## Table of volume per atom and density for crystals of space group P-62m that contain silicon

The table below collects the volume per atom and density for 11 crystals of space group P-62m that contain silicon. Every value comes from a PBE calculation carried out in CP2K.

```
crystal,volume per atom (Å³),density (g/cm³)
ZrHfRe2Si2,16.0,12.1
Ti3Pt3Si2Ge,15.5,10.2
Pd6Si2Ge,14.9,9.5
Pt2Si,14.9,15.6
PdPtSi,14.7,12.4
Pd2Si,14.5,9.2
PdIrSi,14.5,12.5
PdRuSi,14.3,9.1
RuMoSi,14.2,8.8
NiPdSi,12.8,8.3
Ni6Si2Ge,11.5,7.7
```

Looking at the volume per atom and the density side by side, the two tend to increase together: a larger volume per atom mostly comes with a higher density. An example that runs the other way is Ti3Pt3Si2Ge, whose volume per atom of 15.5 Å³ is larger than the 14.5 Å³ of PdIrSi, while its density, 10.2 g/cm³, is lower than the 12.5 g/cm³ found for PdIrSi. A crystal's density is its mean atomic mass over its volume per atom. Expressed in u and Å³, this ratio becomes a density in g/cm³ once it is multiplied by 1.6605. Of all entries, ZrHfRe2Si2 has the largest volume per atom, at 16.0 Å³, while Ni6Si2Ge has the smallest volume per atom, at 11.5 Å³.